# The Fermi velocity and density of states near the Fermi level of elemental crystals from calculation

Listed below are the Fermi velocity and density of states near the Fermi level of 10 elemental crystals. All values were calculated with WC in PySCF 2.15.1. The calculations use structures previously relaxed with PBEsol.

```
crystal  structure  mean Fermi velocity (×10⁵ m/s)  DOS within 0.2 eV of the Fermi level (states/eV per atom)
Er             hcp                           0.792                                                        5.9
Sm             hcp                           1.288                                                        4.0
Tb             hcp                           1.152                                                        3.2
Pd             fcc                           2.972                                                        2.1
Sc             hcp                           2.384                                                        1.9
Lu             hcp                           3.094                                                        1.6
Nb             bcc                           5.764                                                        1.5
Ru             hcp                           6.684                                                        0.8
Hf             hcp                           3.972                                                        0.8
Tl             hcp                          12.736                                                        0.4
```

In general, the Fermi velocity is lower for crystals whose density of states near the Fermi level is higher. One exception is Sm, whose density of states near the Fermi level (4.0 states/eV per atom) is higher than that of Tb (3.2 states/eV per atom) while its Fermi velocity (1.288 ×10⁵ m/s) is higher than that of Tb (1.152 ×10⁵ m/s). Among these crystals, Tl has the highest Fermi velocity, at 12.736 ×10⁵ m/s, and Er the lowest Fermi velocity, at 0.792 ×10⁵ m/s.